The basal-plane Drude plasma energy, Fermi velocity, mean nearest-neighbour distance and elastic constant C13 of 7 crystals of space group P4/mmm that contain niobium are shown below. They were computed with the unnamed plane-wave code at the PBEsol level.

| crystal | basal-plane Drude plasma energy (eV) | mean Fermi velocity (×10⁵ m/s) | mean nearest-neighbour distance (Å) | C13 (GPa) |
|---|---|---|---|---|
| HfNbCN | 7.5 | 8.0 | 2.2331 | 121 |
| NbGaCo2 | 5.4 | 3.9 | 2.5021 | 172 |
| NbCo2Cu | 2.7 | 1.7 | 2.5097 | 142 |
| NbCu2Ir | 6.2 | 3.4 | 2.6203 | 182 |
| NbAl2Ir | 6.1 | 4.8 | 2.7542 | 143 |
| TaNbW2 | 8.2 | 7.1 | 2.7772 | 186 |
| TiNb3 | 7.4 | 3.9 | 2.8118 | 131 |

Most crystals with a higher Fermi velocity also show a higher basal-plane Drude plasma energy. The tendency does not hold for NbGaCo2 and NbCu2Ir. The Fermi velocity of NbGaCo2 is higher: 3.9 ×10⁵ m/s against 3.4 ×10⁵ m/s. But its basal-plane Drude plasma energy is lower: 5.4 eV against 6.2 eV. The basal-plane Drude plasma energy ranges from 2.7 eV for NbCo2Cu to 8.2 eV for TaNbW2.